# Calculated band gap and formation energy of crystals of space group R3c

Using SIESTA with vdW-DF-C09, the band gap and formation energy were calculated for each of 9 crystals of space group R3c, and the table records the results.

```
crystal,band gap (eV),formation energy (eV/atom)
LuAlO3,5.106,-3.56
LiTaO3,3.696,-2.94
LaBiO3,3.038,-2.50
ScBiO3,2.848,-2.64
TaAgO3,1.780,-2.22
BiFeO3,0.692,-1.46
SrHgCl3,0.000,-1.80
SrHgBr3,0.000,-1.65
RuBiO3,0.000,-1.19
```

The formation energy was highest for RuBiO3 and lowest for LuAlO3, with values of -1.19 eV/atom and -3.56 eV/atom. The table showed a tendency for the formation energy to be lower in crystals whose band gap was larger. For BiFeO3 compared with SrHgCl3, the tendency was reversed. The band gap was 0.692 eV against 0.000 eV, while the formation energy was -1.46 eV/atom against -1.80 eV/atom, so BiFeO3 had the larger band gap and still the higher formation energy.